### Computed electron affinity, minimum direct gap and ionisation energy for a set of films with (10-10) faces

For 12 films with (10-10) faces, the electron affinity, minimum direct gap and ionisation energy are given in the following table. The values were obtained from calculations with PBEsol in Quantum ESPRESSO 7.5.

| crystal | crystal structure | film | electron affinity (eV) | minimum direct gap (eV) | ionisation energy (eV) |
|---|---|---|---|---|---|
| BaSr2O3(10-10) | P-3m1 | 9.6 Å | 2.09 | 1.01 | 2.662 |
| YAuO2(10-10) | P6_3/mmc | 12.2 Å | 3.02 | 2.54 | 5.553 |
| Ga5InAs6(10-10) | P31m | 6.1 Å | 4.49 | 1.35 | 5.375 |
| CaMg3Zn2O6(10-10) | – | 10 Å, Ca at the surface | 2.25 | 0.63 | 2.871 |
| BP(10-10) | – | 8 Å, B at the surface | 4.51 | 1.64 | 5.128 |
| CsRbCl2(10-10) | P-3m1 | 8.0 Å | 1.70 | 4.65 | 6.272 |
| AlN(10-10) | wurtzite | 5.4 Å | 3.18 | 2.68 | 5.752 |
| CuCl(10-10) | wurtzite | 9.7 Å | 4.20 | 1.25 | 5.447 |
| Sc2AlGa3N6(10-10) | P31m | 4.9 Å | 2.80 | 1.68 | 4.299 |
| CdTe(10-10) | – | 12 Å, Te at the surface | 4.05 | 1.22 | 5.266 |
| InP(10-10) | wurtzite | 3.6 Å | 3.57 | 1.73 | 5.303 |
| NaS(10-10) | P-62m | 4.4 Å | 2.41 | 1.53 | 3.426 |

When the crystals are compared in pairs, the one with the higher ionisation energy usually also has the larger minimum direct gap. Not all crystals follow the trend, as CuCl(10-10) and Sc2AlGa3N6(10-10) show. The ionisation energy is higher for CuCl(10-10) (5.447 eV versus 4.299 eV), but the minimum direct gap of CuCl(10-10), 1.25 eV, is smaller than that of Sc2AlGa3N6(10-10), 1.68 eV. Of all crystals in the table, CsRbCl2(10-10) has the highest ionisation energy, 6.272 eV, while BaSr2O3(10-10) has the lowest ionisation energy, 2.662 eV.